Crystals that contain yttrium, with calculated band gap and formation energy

Calculations with PBE in CP2K gave the band gap and formation energy shown here. The table contains 7 crystals that contain yttrium. The column with the mean atomic mass comes from the formula alone. With PBE, calculated band gaps usually fall short of measured ones.

| crystal | band gap (eV) | formation energy (eV/atom) | mean atomic mass (u) |
|---|---|---|---|
| Y2Ga3N5 (I4/mmm) | 0.559 | -0.63 | 46 |
| YSc2Ga3N6 (C2/m) | 0.000 | -0.84 | 39 |
| YHO2 (P2_1/m) | 4.240 | -2.66 | 30 |
| Y2InSn5 (I4/mmm) | 0.000 | -0.44 | 111 |
| LaYCl6 (P-6) | 4.169 | -2.39 | 55 |
| YRh5 (P6/mmm) | 0.000 | -0.30 | 101 |
| La2YS3 (Immm) | 0.000 | -2.12 | 77 |

Among these crystals, the formation energy is highest for YRh5 (-0.30 eV/atom). It is lowest for YHO2 (-2.66 eV/atom). A larger band gap tends to go with a lower formation energy. The rule does not hold for every pair. Against the trend, the formation energy of Y2Ga3N5 is higher than that of La2YS3, at -0.63 eV/atom against -2.12 eV/atom. This holds although the band gap of Y2Ga3N5 is larger, at 0.559 eV against 0.000 eV.